**A table of density of states near the Fermi level and work function for films that contain tantalum**

In this section we turn to 18 films that contain tantalum, whose density of states near the Fermi level and work function were calculated with LDA using VASP and are set out in the table below. All structures had first been relaxed with PBE, and the present calculations were carried out on these relaxed structures.

```
crystal           crystal structure                    film  DOS within 0.2 eV of the Fermi level (states/eV per atom)  work function (eV)
TaCo3(0001)                    R-3m                  10.4 Å                                                       1.65                5.33
TaSiAs(100)                  P4/nmm                   8.8 Å                                                       0.51                4.85
Ta4InTe4Se4(001)              F-43m                  16.8 Å                                                       0.47                4.90
Ta2AlCu(110)                   Pmmm                   9.3 Å                                                       0.83                4.84
TaPd3(100)                   I4/mmm                   3.9 Å                                                       1.17                5.26
TiTaRe2(110)                Heusler                   6.7 Å                                                       1.18                5.01
TaWO4(010)                     Cmmm                  14.2 Å                                                       0.44                5.32
TaN(10-10)                NiAs type                   5.1 Å                                                       0.56                4.75
TaMo4(010)                     Fmmm                   9.1 Å                                                       0.88                4.85
TaCu(11-20)                    R-3m                   9.8 Å                                                       0.80                4.08
TaMn(100)                      Cmmm                  11.1 Å                                                       0.90                3.97
Ta3Si4Ge2(001)                 C222                  20.0 Å                                                       0.56                4.52
Ta2Co(101)                   I4/mcm                   9.7 Å                                                       1.11                4.54
TaNi3(100)                     Pmmn                   8.5 Å                                                       0.71                5.11
HfTaSi(110)                    Fmmm                   8.9 Å                                                       0.77                4.06
Ta2AsP(010)                    Imm2                   5.1 Å                                                       0.81                4.76
Ta2NbGe6(001)                  C222                  20.4 Å                                                       0.57                4.66
TiTaSi4(001)                      –  9 Å, Ta at the surface                                                       0.68                4.43
```

In this table the work function does not follow the density of states near the Fermi level in any evident manner. Of the crystals listed, TaCo3(0001) has the highest density of states near the Fermi level, 1.65 states/eV per atom, and TaWO4(010) the lowest, at 0.44 states/eV per atom.